The table below lists the mean nearest-neighbour distance and Fermi velocity of 15 crystals of two elements, calculated with rSCAN in GPAW.

| crystal | mean nearest-neighbour distance (Å) | mean Fermi velocity (×10⁵ m/s) |
|---|---|---|
| NbC (WC type) | 2.27 | 3.73 |
| CuSe (rock salt) | 2.55 | 8.32 |
| TaAl (P4/mmm) | 2.82 | 6.17 |
| ZnTe (rock salt) | 2.86 | 6.08 |
| In2Au (antifluorite) | 2.85 | 11.96 |
| YMg3 (Fm-3m) | 3.17 | 6.76 |
| SiGe (NiAs type) | 2.61 | 11.59 |
| TiAl (P4/mmm) | 2.81 | 4.03 |
| CdTe (rock salt) | 3.04 | 5.05 |
| GaAs (rock salt) | 2.66 | 9.34 |
| AlRu (WC type) | 2.55 | 7.10 |
| NbC (rock salt) | 2.23 | 8.48 |
| LaAg (CsCl type) | 3.30 | 5.19 |
| LuS (rock salt) | 2.68 | 9.60 |
| Rh2P (antifluorite) | 2.40 | 8.73 |

Of the crystals listed, LaAg has the largest mean nearest-neighbour distance (3.30 Å) and NbC (rock salt) the smallest (2.23 Å). The Fermi velocity does not appear to follow the mean nearest-neighbour distance in any consistent way here. TaAl and In2Au have almost the same mean nearest-neighbour distance (2.82 Å and 2.85 Å) but clearly different values of Fermi velocity (6.17 ×10⁵ m/s and 11.96 ×10⁵ m/s).